Calculated lattice parameter c, band gap and volume per atom for 12 crystals of space group I-42m that contain oxygen are tabulated here. Method: LAK, program: VASP 6.6.1.

```
crystal    c (Å)  band gap (eV)  volume per atom (Å³)
KNb2BiO6    8.17          0.000                13.350
TiSn3O8    10.86          2.838                11.241
Zr3HfO8    10.60          4.812                11.565
Hf3TiO8    10.49          3.845                11.060
KLaNb2O6    8.15          0.000                13.351
KScHf2O6    8.23          3.648                12.763
KScNb2O6    8.04          0.000                12.455
NaLaZr2O6   8.39          4.279                13.874
KYNb2O6     8.13          0.000                12.884
KLaHf2O6    8.35          4.700                13.768
KHf2BiO6    8.34          2.821                13.676
ZrHf3O8    10.54          5.164                11.356
```

As a rule, though not without exceptions, a crystal with a larger lattice parameter c also has a larger band gap. Not every pair follows this. For TiSn3O8 the lattice parameter c is 10.86 Å, for KLaHf2O6 it is 8.35 Å, yet the band gap of TiSn3O8, at 2.838 eV, is smaller than the 4.700 eV of KLaHf2O6.

Mean band gap: 0.000 eV for the 4 crystals that contain niobium, 4.013 eV for the rest. For KLaNb2O6 and KScHf2O6 the lattice parameter c is close, 8.15 Å against 8.23 Å, while the band gap clearly differs, 0.000 eV against 3.648 eV.